# Results for films with (010) faces: electron affinity and minimum direct gap

For 14 films with (010) faces, the electron affinity and minimum direct gap were calculated in CP2K with PBE, and the table collects the results. Structural relaxation had been done separately, with PBEsol.

```
crystal         crystal structure              film  electron affinity (eV)  minimum direct gap (eV)
AlAuS3(010)                    Cc            16.9 Å                   5.653                     0.44
GaBSO2(010)                  Ima2             9.0 Å                   5.146                     1.25
Al5InN6(010)                 C2/m             8.9 Å                   4.263                     0.29
GaHO2(010)                   Pnma             7.4 Å                   4.138                     2.58
GeSnTeSe(010)                  Cm            10.4 Å                   3.985                     0.61
Cd4Te2SeS(010)                 Cm             4.4 Å                   3.478                     2.12
Mg3ZnO4(010)                 C2/m             6.0 Å                   3.398                     1.47
Mg2SnS3(010)                 Immm             5.5 Å                   2.943                     2.53
SiGe3Sn2(010)                  Cm   4.2 Å, H-capped                   2.833                     2.00
BaSeO3(010)                P2_1/m            11.3 Å                   2.601                     3.49
ZrHfO4(010)                  Pmmn             7.2 Å                   2.444                     3.67
Ge2SnC3(010)                 Imm2  10.0 Å, H-capped                   2.338                     1.96
BaCSNCl(010)               P2_1/m             4.6 Å                   2.310                     4.15
KHS(010)                   P2_1/m             9.7 Å                   1.756                     3.13
```

Crystals with a larger minimum direct gap mostly had a smaller electron affinity. GaHO2(010) and Ge2SnC3(010) went against this. GaHO2(010) had the larger minimum direct gap, 2.58 eV against 1.96 eV, but its electron affinity, 4.138 eV, was larger than the 2.338 eV of Ge2SnC3(010). Of all entries, the minimum direct gap was largest for BaCSNCl(010) (4.15 eV) and smallest for Al5InN6(010) (0.29 eV).